### Computed band gap and electron affinity for a set of films that contain hydrogen

Calculated values of band gap and electron affinity are given for 9 films that contain hydrogen. All calculations were carried out in GPAW at the PBE level.

| crystal | crystal structure | film | band gap (eV) | electron affinity (eV) |
|---|---|---|---|---|
| LiCuHBr(11-20) | R3m | 5.6 Å | 2.4 | 2.760 |
| CaMgH4(100) | P2_1/m | 17.3 Å | 2.5 | 3.322 |
| Rb2KScH6(110) | Fm-3m | 9.7 Å | 2.7 | 2.038 |
| KBH4(110) | F-43m | 4.7 Å | 5.4 | 1.296 |
| K2SiHF5(110) | – | 12 Å, H at the surface | 4.7 | 1.116 |
| NaHClF(11-20) | R3m | 8.1 Å | 4.9 | 2.303 |
| RbBH4(001) | F-43m | 10.4 Å | 5.6 | 0.930 |
| Mg2Zn2HF7(100) | – | 13 Å, H at the surface | 2.3 | 3.925 |
| BaSrH4(101) | P4/mmm | 7.1 Å | 2.0 | 2.264 |

The band gaps range from 2.0 eV for BaSrH4(101) to 5.6 eV for RbBH4(001). An inverse relation between band gap and electron affinity is observed: a larger band gap mostly goes with a smaller electron affinity. A counterexample is CaMgH4(100), whose band gap (2.5 eV) is larger than that of BaSrH4(101) (2.0 eV) but whose electron affinity (3.322 eV) is larger than the value for BaSrH4(101) (2.264 eV).